Crystals that contain sulfur: density and volume per atom

The table that follows gathers 8 crystals that contain sulfur together with their density and volume per atom. The values are not measured but calculated, with PET-MAD-S 1.6 as implemented in UPET 0.3.1. The mean atomic mass in the table is not a result of the calculations. It follows directly from the chemical formula.

```
crystal,structure,density (g/cm³),mean atomic mass (u),volume per atom (Å³)
SnPb2SeS2,P3m1,6.924,113,27.03
SnPb3S4,C2/m,6.859,109,26.29
CdPb2S3,Immm,7.032,104,24.52
ZnHg4S5,I-4m2,6.920,103,24.67
WS3,P4/nmm,4.111,70,28.28
Zn3Se2S,Imm2,4.939,64,21.64
Cu2SnS3,Imm2,4.733,57,20.00
Mg6SeS5,P3m1,2.289,32,23.28
```

On the whole, crystals with a higher mean atomic mass also have a larger volume per atom, although the rule is not without exceptions. A counterexample: SnPb3S4 (mean atomic mass 109 u, volume per atom 26.29 Å³) and WS3 (mean atomic mass 70 u, volume per atom 28.28 Å³). The mean atomic mass of SnPb3S4 is higher, yet its volume per atom is smaller. Of the crystals in the table, WS3 has the largest volume per atom, 28.28 Å³, and Cu2SnS3 the smallest, 20.00 Å³. I have separated the 3 crystals that contain lead from the rest. Their mean volume per atom is 25.95 Å³, against 23.57 Å³ for the others.